PBE calculations performed in Quantum ESPRESSO provide the lattice parameter a, maximum zone-centre phonon frequency without LO shift, band gap and minimum optical phonon frequency of the 7 crystals of space group F-43m that contain oxygen collected here.

| crystal | a (Å) | max. phonon at Γ, no LO shift (cm⁻¹) | band gap (eV) | min. optical phonon at Γ (cm⁻¹) |
|---|---|---|---|---|
| TiSiO4 | 7.95 | 1055.19 | 4.03 | 23.0 |
| KNaNbSbO6 | 7.98 | 844.29 | 2.27 | −41.4 |
| SnSiO4 | 8.18 | 1064.62 | 2.79 | −124.5 |
| SiGeO4 | 7.73 | 1124.70 | 4.10 | −130.6 |
| BaSnSO6 | 7.69 | 677.74 | 0.00 | −145.5 |
| SiCO4 | 6.88 | 1282.10 | 5.78 | −212.9 |
| SrLaNbZnO6 | 8.06 | 809.19 | 2.66 | −227.1 |

Band gap and maximum zone-centre phonon frequency without LO shift are positively correlated in this set: crystals whose band gap is larger mostly have a higher maximum zone-centre phonon frequency without LO shift. This does not apply to every pair. TiSiO4 has a larger band gap than SnSiO4 (4.03 eV and 2.79 eV) and nevertheless a lower maximum zone-centre phonon frequency without LO shift (1055.19 cm⁻¹ and 1064.62 cm⁻¹). The largest band gap in the table belongs to SiCO4 (5.78 eV), the smallest band gap to BaSnSO6 (0.00 eV). Separating the 4 crystals that contain silicon from the others gives mean band gaps of 4.17 eV and 1.64 eV, respectively. A negative entry in the phonon frequency table denotes an imaginary frequency, and it follows that the structure is not stable in this form.